### Computed band gaps of crystals that contain sulfur

The table lists the band gaps of 9 crystals that contain sulfur, calculated with AM05 in Quantum ESPRESSO. These calculations use structures previously relaxed with r2SCAN. The mean atomic mass does not come from the calculations. It follows directly from the formula.

```json
[
  {"crystal": "Pb5SeS4", "structure": "C2/m", "mean atomic mass (u)": 124, "band gap (eV)": 0.39},
  {"crystal": "Cd3Se2S", "structure": "P-3m1", "mean atomic mass (u)": 88, "band gap (eV)": 0.00},
  {"crystal": "HfTiPt2S8", "structure": "C2/m", "mean atomic mass (u)": 73, "band gap (eV)": 0.19},
  {"crystal": "LaSO", "structure": "Cmce", "mean atomic mass (u)": 62, "band gap (eV)": 1.42},
  {"crystal": "TiWS4", "structure": "Imma", "mean atomic mass (u)": 60, "band gap (eV)": 0.00},
  {"crystal": "Zr2CS", "structure": "P6_3/mmc", "mean atomic mass (u)": 57, "band gap (eV)": 0.00},
  {"crystal": "Rb2Ni3S4", "structure": "Fmmm", "mean atomic mass (u)": 53, "band gap (eV)": 0.75},
  {"crystal": "Li2In2SeS3", "structure": "C2", "mean atomic mass (u)": 52, "band gap (eV)": 2.00},
  {"crystal": "CoS2", "structure": "Pa-3", "mean atomic mass (u)": 41, "band gap (eV)": 0.00}
]
```

Rb2Ni3S4 and Li2In2SeS3 agree closely in mean atomic mass at 53 u and 52 u, but their band gaps of 0.75 eV and 2.00 eV are clearly apart. Across the table, the mean atomic mass and the band gap vary without a clear connection.